For 18 point defects in crystals that contain selenium I have put together the distance to the site's neighbours, maximum gap near the Fermi level and change in volume per atom below. None of these numbers are measured. They come from r2SCAN calculations run in VASP.

```json
[
  {"crystal": "MgSe", "crystal structure": "zinc blende", "defect": "3.7% I", "mean distance to neighbours (Å)": 2.9138, "max. gap near the Fermi level (eV)": 3.28, "change in volume (%)": 1.1},
  {"crystal": "Mg8Se5S3", "crystal structure": "R3m", "defect": "11.1% As", "mean distance to neighbours (Å)": 2.6211, "max. gap near the Fermi level (eV)": 2.01, "change in volume (%)": 0.8},
  {"crystal": "CdSe", "crystal structure": "wurtzite", "defect": "25% Be", "mean distance to neighbours (Å)": 2.4093, "max. gap near the Fermi level (eV)": 1.34, "change in volume (%)": -10.4},
  {"crystal": "NaInSe2", "crystal structure": "R-3m", "defect": "Hg-doped, cell of 28 atoms", "mean distance to neighbours (Å)": 2.8353, "max. gap near the Fermi level (eV)": 1.20, "change in volume (%)": 0.3},
  {"crystal": "Zn3HgSe2S2", "crystal structure": "Pmm2", "defect": "Te-doped, cell of 32 atoms", "mean distance to neighbours (Å)": 2.6012, "max. gap near the Fermi level (eV)": 1.08, "change in volume (%)": 2.5},
  {"crystal": "LiGa2CuSe4", "crystal structure": "I-4", "defect": "Si-doped, cell of 32 atoms", "mean distance to neighbours (Å)": 2.4479, "max. gap near the Fermi level (eV)": 1.06, "change in volume (%)": 0.6},
  {"crystal": "Cd4TeSe3", "crystal structure": "P3m1", "defect": "Al-doped, cell of 32 atoms", "mean distance to neighbours (Å)": 2.5876, "max. gap near the Fermi level (eV)": 0.93, "change in volume (%)": 0.0},
  {"crystal": "Cd4Te3Se", "crystal structure": "Amm2", "defect": "6.25% Ga", "mean distance to neighbours (Å)": 2.7193, "max. gap near the Fermi level (eV)": 0.87, "change in volume (%)": -0.2},
  {"crystal": "Cd3Te2Se", "crystal structure": "P3m1", "defect": "P-doped, cell of 36 atoms", "mean distance to neighbours (Å)": 2.5263, "max. gap near the Fermi level (eV)": 0.82, "change in volume (%)": -0.9},
  {"crystal": "Sn2SeS3", "crystal structure": "Imm2", "defect": "25% Al", "mean distance to neighbours (Å)": 2.4619, "max. gap near the Fermi level (eV)": 0.61, "change in volume (%)": -5.1},
  {"crystal": "Cd2SeS", "crystal structure": "P3m1", "defect": "16.7% Ag", "mean distance to neighbours (Å)": 2.5957, "max. gap near the Fermi level (eV)": 0.56, "change in volume (%)": -1.8},
  {"crystal": "Cd2TeSe", "crystal structure": "P3m1", "defect": "S-doped, cell of 36 atoms", "mean distance to neighbours (Å)": 2.6039, "max. gap near the Fermi level (eV)": 0.56, "change in volume (%)": -0.7},
  {"crystal": "GaCuSe2", "crystal structure": "I-42d", "defect": "10% Si", "mean distance to neighbours (Å)": 2.4381, "max. gap near the Fermi level (eV)": 0.44, "change in volume (%)": 0.4},
  {"crystal": "Pb4TeSe2S", "crystal structure": "Pmmm", "defect": "Br-doped, cell of 32 atoms", "mean distance to neighbours (Å)": 3.2296, "max. gap near the Fermi level (eV)": 0.43, "change in volume (%)": 1.5},
  {"crystal": "Rb2TeSe4", "crystal structure": "C2/m", "defect": "16.7% Nb", "mean distance to neighbours (Å)": 2.5144, "max. gap near the Fermi level (eV)": 0.40, "change in volume (%)": 2.3},
  {"crystal": "Pb5Te4Se", "crystal structure": "I4/mmm", "defect": "20% Sb", "mean distance to neighbours (Å)": 3.1670, "max. gap near the Fermi level (eV)": 0.31, "change in volume (%)": -2.0},
  {"crystal": "Cu2ZnSnSe4", "crystal structure": "I-42m", "defect": "Ag-doped, cell of 32 atoms", "mean distance to neighbours (Å)": 2.5966, "max. gap near the Fermi level (eV)": 0.31, "change in volume (%)": 1.6},
  {"crystal": "InAgSe2", "crystal structure": "I-42d", "defect": "12.5% Zn", "mean distance to neighbours (Å)": 2.5090, "max. gap near the Fermi level (eV)": 0.31, "change in volume (%)": -0.1}
]
```

Mg8Se5S3 with 11.1% As and Ag-doped Cu2ZnSnSe4 have nearly the same distance to the site's neighbours (2.6211 Å and 2.5966 Å), but their maximum gap near the Fermi level differs clearly: 2.01 eV against 0.31 eV. There is no clear pattern linking the distance to the site's neighbours to the maximum gap near the Fermi level in these data.